# Computed maximum atomic spin moment and density of states near the Fermi level for a set of films with (111) faces

The table below lists the maximum atomic spin moment and density of states near the Fermi level of 11 films with (111) faces, calculated with PBE in FLEUR MaX-R8.1. All structures used here were relaxed beforehand with PBEsol.

<table>
<tr><th>crystal</th><th>crystal structure</th><th>film</th><th>max. spin moment of an atom (μB)</th><th>DOS within 0.2 eV of the Fermi level (states/eV per atom)</th></tr>
<tr><td>FePd3(111)</td><td>Cu3Au type</td><td>8.8 Å</td><td>3.31</td><td>0.816</td></tr>
<tr><td>La2MnGa3Cd3(111)</td><td>–</td><td>10 Å, Cd at the surface</td><td>3.03</td><td>0.973</td></tr>
<tr><td>Fe2Au3(111)</td><td>–</td><td>12 Å, Fe at the surface</td><td>3.03</td><td>1.019</td></tr>
<tr><td>FeNi3(111)</td><td>Cu3Au type</td><td>8.1 Å</td><td>2.92</td><td>0.800</td></tr>
<tr><td>Fe2Ni3Pt3(111)</td><td>–</td><td>8 Å, Pt at the surface</td><td>2.91</td><td>0.746</td></tr>
<tr><td>Fe3Pt(111)</td><td>Cu3Au type</td><td>10.6 Å</td><td>2.84</td><td>1.228</td></tr>
<tr><td>CoPd(111)</td><td>–</td><td>9 Å, Co at the surface</td><td>2.06</td><td>1.381</td></tr>
<tr><td>Co(111)</td><td>fcc</td><td>16.0 Å</td><td>1.77</td><td>1.001</td></tr>
<tr><td>AlCo3(111)</td><td>Cu3Au type</td><td>8.1 Å</td><td>1.56</td><td>1.331</td></tr>
<tr><td>VPt3(111)</td><td>Cu3Au type</td><td>8.9 Å</td><td>1.11</td><td>1.152</td></tr>
<tr><td>Ni(111)</td><td>fcc</td><td>4.0 Å</td><td>0.74</td><td>1.806</td></tr>
</table>

The maximum atomic spin moment ranges from 0.74 μB for Ni(111) to 3.31 μB for FePd3(111). In general, a higher density of states near the Fermi level is accompanied by a smaller maximum atomic spin moment. An exception is CoPd(111): its density of states near the Fermi level (1.381 states/eV per atom) is higher than that of VPt3(111) (1.152 states/eV per atom), yet its maximum atomic spin moment (2.06 μB) is larger than that of VPt3(111) (1.11 μB).